# Computed lattice parameter a and density of states near the Fermi level of selected crystals of space group I4mm that contain nickel

This table gives lattice parameter a and density of states near the Fermi level for 9 crystals of space group I4mm that contain nickel. None of these values are measured. They come from r2SCAN calculations carried out in the unnamed code.

| crystal | a (Å) | DOS within 0.2 eV of the Fermi level (states/eV per atom) |
|---|---|---|
| Al3NiRu | 3.0552 | 0.30 |
| SrNiGe3 | 4.3628 | 0.33 |
| InNiAg | 3.1572 | 0.47 |
| LaNi2SiBi | 4.2694 | 0.55 |
| LaNi2SiSn | 4.2507 | 0.72 |
| LaNi2SiPb | 4.2636 | 0.74 |
| LaZnNi2Si | 4.1638 | 0.81 |
| Fe2CoNi2 | 2.8845 | 0.84 |
| LaGaNi2Si | 4.1362 | 0.86 |

- The lattice parameter a is largest for SrNiGe3 (4.3628 Å) and smallest for Fe2CoNi2 (2.8845 Å).
- Knowing the density of states near the Fermi level of a crystal in this table tells you little about its lattice parameter a.
- Averaged over the 5 crystals that contain lanthanum, the lattice parameter a is 4.2167 Å. For the remaining crystals the mean is 3.3649 Å.

Keep in mind that these calculations say nothing about whether each crystal can be made. Some of them are known only from calculations.